The mean nearest-neighbour distance and surface energy of films with (111) faces that contain silver

This step of the workflow collects the mean nearest-neighbour distance and surface energy of 12 films with (111) faces that contain silver, each calculated with EAM using LAMMPS.

| crystal | crystal structure | film | mean nearest-neighbour distance (Å) | surface energy (J/m²) |
|---|---|---|---|---|
| Ti3Ag(111) | Cu3Au type | 9.5 Å | 2.88 | 1.19 |
| Ag(111) | fcc | 18.7 Å | 2.88 | 0.62 |
| MgAg3(111) | Cu3Au type | 9.6 Å | 2.85 | 0.74 |
| Al3Ag(111) | Cu3Au type | 9.4 Å | 2.82 | 0.95 |
| Ag3Au(111) | Cu3Au type | 9.4 Å | 2.81 | 0.94 |
| AgAu3(111) | Cu3Au type | 7.0 Å | 2.80 | 0.94 |
| Ag3Pd(111) | Cu3Au type | 7.1 Å | 2.80 | 1.03 |
| TiAg3(111) | Cu3Au type | 4.7 Å | 2.79 | 1.02 |
| Ag3Pt(111) | Cu3Au type | 6.9 Å | 2.76 | 1.25 |
| NiAg3(111) | Cu3Au type | 11.3 Å | 2.75 | 1.01 |
| AgPt3(111) | Cu3Au type | 6.8 Å | 2.69 | 1.89 |
| Co3Ag(111) | Cu3Au type | 8.5 Å | 2.53 | 1.45 |

The surface energy ranges from 0.62 J/m² for Ag(111) to 1.89 J/m² for AgPt3(111). In this table, a higher surface energy mostly goes along with a smaller mean nearest-neighbour distance. AgAu3(111) and Ti3Ag(111) are one counterexample. The surface energy of Ti3Ag(111) (1.19 J/m²) is higher than that of AgAu3(111) (0.94 J/m²), but the mean nearest-neighbour distance of Ti3Ag(111) (2.88 Å) is larger than that of AgAu3(111) (2.80 Å).